### Calculated density, formation energy and maximum zone-centre phonon frequency without LO shift of crystals of space group P-43m that contain phosphorus

Here are the density, formation energy and maximum zone-centre phonon frequency without LO shift of 10 crystals of space group P-43m that contain phosphorus, as obtained from PET-OMAD-S calculations with UPET.

```
crystal,density (g/cm³),formation energy (eV/atom),"max. phonon at Γ, no LO shift (cm⁻¹)"
Al4PN3,2.967,-0.98,568
Mg3Cu3P4,3.692,-0.19,358
Al3InP4,3.076,-0.47,420
In4PN3,6.242,0.06,490
Ga4Sb3P,5.356,-0.16,306
Cd3Cu3P4,5.939,0.13,317
Al4P3N,2.564,-0.64,513
Al4AsP3,2.721,-0.53,420
Al4Sb3P,3.923,-0.19,362
B4Sb3P,5.702,0.24,662
```

Of all entries, In4PN3 has the highest density (6.242 g/cm³), while the density of Al4P3N is lowest (2.564 g/cm³). There is a tendency for the formation energy to be higher where the density is higher. In4PN3 has a higher density than B4Sb3P (6.242 g/cm³ vs. 5.702 g/cm³), yet the formation energy of In4PN3 is lower: 0.06 eV/atom vs. 0.24 eV/atom. Of these crystals, 5 contain aluminium. Their mean density is 3.050 g/cm³, while the others have a mean of 5.386 g/cm³. Along B4Sb3P 5.702 g/cm³, Al4Sb3P 3.923 g/cm³, Ga4Sb3P 5.356 g/cm³, with a single element swapped down the group, the density does not change steadily in either direction.